Calculations with PBEsol in Quantum ESPRESSO have given us the lattice parameter c, band gap, effective electron mass and elastic constant C12 of 6 crystals of space group I-42d that contain selenium, which are set out in the table below.

```
crystal,c (Å),band gap (eV),electron mass (mₑ),C12 (GPa)
NaGaSe2,9.380,1.73,0.20,25
B2SeC,8.409,0.59,0.32,74
Al2GeSe,11.557,1.14,0.33,49
SiSe2,9.061,2.26,0.51,-2
KGaSe2,8.555,1.73,0.26,24
LiGaSe2,10.784,2.11,0.23,26
```

Of all the entries, B2SeC shows the highest elastic constant C12, namely 74 GPa, and SiSe2 the lowest, namely −2 GPa. As the elastic constant C12 becomes higher, the band gap generally becomes smaller, though a few crystals may depart from this pattern. The comparison between LiGaSe2 and KGaSe2 runs the other way. Although the elastic constant C12 of LiGaSe2 is higher, at 26 GPa against 24 GPa, its band gap is larger, at 2.11 eV against 1.73 eV. Along LiGaSe2 26 GPa, NaGaSe2 25 GPa, KGaSe2 24 GPa, where only one element is replaced by the next one down its group, each step brings a drop in the elastic constant C12.